## Calculated elastic constant C11, density and elastic constant C12 for crystals that contain aluminium

I calculated the elastic constant C11, density and elastic constant C12 of 7 crystals that contain aluminium with PET-OMAD-S, using UPET, and collected the results in the following table.

| crystal | structure | C11 (GPa) | density (g/cm³) | C12 (GPa) |
|---|---|---|---|---|
| Al5AuW2 | P4/mmm | 233.22 | 9.515 | 174 |
| NbAlAgRu | F-43m | 179.36 | 8.826 | 174 |
| Al2NiCu | Heusler | 158.46 | 5.981 | 131 |
| Ti2NbAl5 | P4/mmm | 172.21 | 4.263 | 89 |
| AlGaIn2S6 | R3 | 139.30 | 4.377 | 75 |
| AlAgTe2 | I-42d | 62.77 | 5.395 | 41 |
| AlIn2As2P | I-4m2 | 108.37 | 4.764 | 28 |

When the crystals were compared, those with a higher density mostly also had a higher elastic constant C12. The trend was broken by AlAgTe2 and Ti2NbAl5: although the density of AlAgTe2 (5.395 g/cm³) was higher than that of Ti2NbAl5 (4.263 g/cm³), its elastic constant C12 (41 GPa) was lower than that of Ti2NbAl5 (89 GPa). Al5AuW2 had the highest density of all the crystals, 9.515 g/cm³, whereas the density of Ti2NbAl5 was the lowest, 4.263 g/cm³.